Crystals of space group C2/m that contain nitrogen: bulk modulus, Young's modulus and Poisson's ratio

Below are the bulk modulus, Young's modulus and Poisson's ratio of 12 crystals of space group C2/m that contain nitrogen. The calculations used MACE-MPA-0 as implemented in MACE 0.3.16.

| crystal | bulk modulus (GPa) | Young's modulus (GPa) | Poisson's ratio |
|---|---|---|---|
| Ti5CN4 | 265.0 | 457 | 0.21 |
| Sc3InN4 | 184.2 | 316 | 0.21 |
| Sc3AlN4 | 219.8 | 361 | 0.23 |
| Sc3GaN4 | 198.8 | 302 | 0.25 |
| YIn4N5 | 152.7 | 215 | 0.27 |
| Zr7HfN8 | 252.9 | 329 | 0.28 |
| ZrHfN2 | 262.9 | 335 | 0.29 |
| Zr4VCr2N7 | 211.9 | 268 | 0.29 |
| TiNbVN3 | 255.9 | 298 | 0.31 |
| Zr5WN6 | 262.3 | 287 | 0.32 |
| Y2C3N6 | 113.0 | 112 | 0.33 |
| Nb3CrN4 | 259.7 | 231 | 0.35 |

Of all entries, Ti5CN4 has the highest Young's modulus (457 GPa) and Y2C3N6 the lowest Young's modulus (112 GPa). There is a tendency for the Young's modulus to be lower when the Poisson's ratio is higher. TiNbVN3 and YIn4N5 go against this tendency. TiNbVN3 has the higher Poisson's ratio (0.31 against 0.27), yet its Young's modulus is higher: 298 GPa against 215 GPa. The Young's modulus neither rises nor falls all the way along the series Sc3AlN4 361 GPa, Sc3GaN4 302 GPa, Sc3InN4 316 GPa.